Computed band gaps of crystals that contain zinc

We calculated the band gaps of 12 crystals that contain zinc with WC. The calculations were run in Elk, and the results are collected in the table below. Before these calculations, the structures had been relaxed with another method, r2SCAN. The mean atomic mass needs no calculation of this kind, since it is fixed by the formula of each crystal.

```
crystal	structure	band gap (eV)	mean atomic mass (u)
ZnSe	zinc blende	1.13	72.2
ZnSe	wurtzite	1.17	72.2
ZrZn2	cubic Laves	0.00	74.0
ZnS	zinc blende	1.97	48.7
LiZnAuSn	F-43m	0.00	97.0
ZnCu	CsCl type	0.00	64.5
Sr2ZnWO6	Fm-3m	2.89	52.0
Zn3CdS4	P-43m	1.61	54.6
ZnCd3S4	P-43m	1.11	66.4
LaZn	CsCl type	0.00	102.1
ZnCd3Te2Se2	Amm2	0.30	102.0
LiZnSb	P6_3mc	0.38	64.7
```

Of the crystals listed, 3 contain sulfur. Their mean band gap is 1.56 eV, while that of the others is 0.65 eV. As a rule, crystals with a higher mean atomic mass have a smaller band gap, though the tendency is not strict. One exception is ZnSe (zinc blende). Its mean atomic mass is higher than that of ZnCu (72.2 u against 64.5 u), yet its band gap is larger (1.13 eV against 0.00 eV). Comparing ZnSe (wurtzite) with LiZnSb gives one more exception: ZnSe (wurtzite) has a higher mean atomic mass, 72.2 u against 64.7 u, yet a larger band gap, 1.17 eV against 0.38 eV.

Band gaps calculated with WC are usually smaller than measured ones.